Minimum direct gap and effective electron mass of crystals of three elements

Here we compare 12 crystals of three elements. For each one the table gives the minimum direct gap and effective electron mass. The values come from r2SCAN calculations in the unnamed code.

| crystal | structure | minimum direct gap (eV) | electron mass (mₑ) |
|---|---|---|---|
| MgCdO2 | P4/nmm | 2.15 | 0.269 |
| MgZnSe2 | R3m | 2.24 | 0.164 |
| In4AsP3 | R3m | 0.68 | 0.054 |
| Li2GeF6 | P321 | 7.55 | 0.806 |
| Sc2GeTe4 | I-4m2 | 0.51 | 0.458 |
| ScAlO3 | R-3c | 4.51 | 2.236 |
| TiSiO4 | F-43m | 4.79 | 3.782 |
| BaSO4 | Cmcm | 6.44 | 0.507 |
| ScGa3C3 | P6_3/mmc | 1.83 | 0.485 |
| GaIn5P6 | P3m1 | 0.84 | 0.114 |
| In3AsP2 | I-4m2 | 0.68 | 0.049 |
| GaIn6P7 | R3 | 1.16 | 0.082 |

The minimum direct gap ranges from 0.51 eV for Sc2GeTe4 to 7.55 eV for Li2GeF6. The effective electron mass and the minimum direct gap tend to rise together. A larger effective electron mass usually goes with a larger minimum direct gap. GaIn6P7 has an effective electron mass of 0.082 mₑ and a minimum direct gap of 1.16 eV. Sc2GeTe4 has a larger effective electron mass, 0.458 mₑ. Its minimum direct gap, 0.51 eV, is nonetheless smaller. This pair goes against the trend. We see the same break with ScAlO3 and BaSO4. For ScAlO3, the effective electron mass is 2.236 mₑ and the minimum direct gap is 4.51 eV. For BaSO4, the effective electron mass is 0.507 mₑ and the minimum direct gap is 6.44 eV. So ScAlO3 has the larger effective electron mass, yet its minimum direct gap is smaller.